This table holds 6 crystals that contain oxygen. Its columns give the minimum direct gap and maximum atomic spin moment. All values came from LDA calculations in CP2K. Before these calculations, the structures were relaxed with PBE.

<table>
<tr><th>crystal</th><th>structure</th><th>minimum direct gap (eV)</th><th>max. spin moment of an atom (μB)</th></tr>
<tr><td>BiFeO3</td><td>R3c</td><td>1.122</td><td>3.9</td></tr>
<tr><td>FeHO2</td><td>C2/c</td><td>0.586</td><td>3.9</td></tr>
<tr><td>Cr2SiO4</td><td>Fddd</td><td>1.514</td><td>3.5</td></tr>
<tr><td>LaCr2BO6</td><td>R32</td><td>1.188</td><td>2.7</td></tr>
<tr><td>LaFe2BiO6</td><td>R3</td><td>0.908</td><td>3.9</td></tr>
<tr><td>Cr2O3</td><td>R-3c</td><td>1.389</td><td>2.8</td></tr>
</table>

The mean maximum atomic spin moment was 3.0 μB for the 3 crystals that contain chromium. It was 3.9 μB for all other crystals. Minimum direct gap and maximum atomic spin moment tended to move in opposite directions. A larger minimum direct gap usually came with a smaller maximum atomic spin moment. An exception appeared with Cr2SiO4. Its minimum direct gap of 1.514 eV exceeded the 1.188 eV of LaCr2BO6. Its maximum atomic spin moment of 3.5 μB was nonetheless larger than that of LaCr2BO6, which was 2.7 μB.